Here are 11 films with (110) faces. For each one we give the ionisation energy and minimum direct gap, calculated with PBE in GPAW 26.7.0. We did not relax the structures with the same method. That step was done with PBEsol.

| crystal | crystal structure | film | ionisation energy (eV) | minimum direct gap (eV) |
|---|---|---|---|---|
| Pb2SeS(110) | P4/mmm | 6.0 Å | 4.287 | 1.5 |
| B3P2N(110) | – | 10 Å, N at the surface | 4.751 | 0.7 |
| MgF2(110) | rutile | 6.5 Å | 9.110 | 6.1 |
| Na2PS3(110) | C2/m | 5.6 Å | 4.986 | 3.2 |
| MgO(110) | rock salt | 10.4 Å | 4.624 | 2.1 |
| In2Se3(110) | Imm2 | 7.7 Å | 5.654 | 1.6 |
| PbS(110) | rock salt | 16.7 Å | 4.308 | 0.8 |
| InTe(110) | C2/m | 8.3 Å | 5.155 | 0.8 |
| K2SiF6(110) | Fm-3m | 5.7 Å | 8.041 | 6.6 |
| GaBi(110) | – | 9 Å, Bi at the surface | 3.837 | 0.3 |
| ZnTe(110) | zinc blende | 17.3 Å | 5.090 | 1.7 |

The largest minimum direct gap belongs to K2SiF6(110) (6.6 eV). The smallest minimum direct gap belongs to GaBi(110) (0.3 eV). Compare the ionisation energy with the minimum direct gap. On the whole, a higher ionisation energy comes with a larger minimum direct gap. Take InTe(110) and MgO(110). The ionisation energy of InTe(110) is higher, 5.155 eV against 4.624 eV. But its minimum direct gap is smaller, 0.8 eV against 2.1 eV.